# Volume per atom and band gap of crystals of space group Pmn2_1 that contain arsenic

All values of volume per atom and band gap in this table come from r2SCAN calculations performed with VASP on 21 crystals of space group Pmn2_1 that contain arsenic.

| crystal | volume per atom (Å³) | band gap (eV) |
|---|---|---|
| GaAlAs2 | 22.8 | 1.719 |
| RuAsP | 15.7 | 0.492 |
| Ga2InSbAsP | 25.5 | 0.209 |
| AlSbAs2 | 28.9 | 0.922 |
| Ga2In4Sb3As3 | 29.8 | 0.000 |
| RuSbAs | 19.1 | 0.175 |
| Ag3AsSe4 | 25.3 | 0.317 |
| AlBAs2 | 18.0 | 0.816 |
| Ga2AsN | 16.3 | 0.000 |
| Ga2AsBr | 28.6 | 1.048 |
| InBAsP | 19.0 | 0.492 |
| AlInSbAs | 28.5 | 0.473 |
| Ga2SbAs | 25.7 | 0.317 |
| AlInAs2 | 25.5 | 1.133 |
| In2SbAs | 31.8 | 0.000 |
| InPd2As | 17.9 | 0.000 |
| In2AsN | 21.1 | 0.000 |
| Ga2AsCl | 26.4 | 1.251 |
| GaBAsN | 12.7 | 0.557 |
| GaIn2Sb2As | 30.8 | 0.000 |
| Al2SbAs | 26.0 | 1.134 |

Here the volume per atom and the band gap appear to be largely unrelated. In Al2SbAs 1.134 eV, Ga2SbAs 0.317 eV, In2SbAs 0.000 eV, only one element changes, moving down its group, and the band gap goes down with each step.

Some of these crystals exist only on paper, and calculations of this kind cannot show whether all of them can be made.